# Crystals of three elements, calculated density, effective hole mass, minimum direct gap and effective electron mass

The table lists the density, effective hole mass, minimum direct gap and effective electron mass of 8 crystals of three elements, calculated with optB88-vdW in SIESTA.

```
crystal	structure	density (g/cm³)	hole mass (mₑ)	minimum direct gap (eV)	electron mass (mₑ)
Al4AsP3	Amm2	2.61	0.31	1.59	0.3
CrMoO6	Amm2	3.56	1.52	2.00	0.8
Ga6AsP5	Cm	4.12	0.18	1.12	0.1
MgCdTe2	P3m1	4.61	0.30	1.27	0.1
CrWO6	Amm2	4.99	1.55	1.83	0.6
YIO	P4/nmm	5.36	0.66	3.64	1.5
LaIO	P4/nmm	5.85	0.70	3.18	1.0
GaAgO2	R-3m	6.93	0.81	1.56	0.3
```

The minimum direct gap and the effective electron mass generally rise together across the table.